## Calculated minimum optical phonon frequency, bulk modulus and formation energy for crystals of space group C2/m

The following minimum optical phonon frequency, bulk modulus and formation energy values were obtained from CP2K 2026.2 calculations with LDA. The set comprised 9 crystals of space group C2/m.

\begin{tabular}{lrrr}
\hline
crystal & min. optical phonon at Γ (cm⁻¹) & bulk modulus (GPa) & formation energy (eV/atom) \\
\hline
Ni3Sn2Sb2 & 97.67 & 120 & -0.1353 \\
GeSeS & 83.95 & 41 & -0.2527 \\
InTe & 48.07 & 30 & -0.2986 \\
Bi4Se5S & 44.44 & 46 & -0.3420 \\
Bi2Sb4Te3Se6 & 42.93 & 46 & -0.1913 \\
GaIn2Se3 & 35.10 & 33 & -0.4729 \\
GaCuI4 & 32.30 & 23 & -0.6247 \\
TiSnSe2S2 & -37.56 & 42 & -0.8015 \\
Ge7TeSe6 & -93.60 & 68 & -0.1846 \\
\hline
\end{tabular}

The upper end of the bulk modulus range was 120 GPa, for Ni3Sn2Sb2. The lower end was 23 GPa, for GaCuI4. As a rule, where the formation energy was higher, the bulk modulus was higher too.

Against the tendency, InTe shows a higher formation energy than TiSnSe2S2 (-0.2986 eV/atom vs. -0.8015 eV/atom), while its bulk modulus is lower (30 GPa vs. 42 GPa). The tendency also failed for GeSeS compared with Bi4Se5S. The formation energy was higher for GeSeS, at -0.2527 eV/atom against -0.3420 eV/atom for Bi4Se5S, and yet the bulk modulus of GeSeS, at 41 GPa, was lower than the 46 GPa of Bi4Se5S. For the phonon data in the table, a negative sign marked an imaginary frequency. A structure with such a mode was not stable in this form.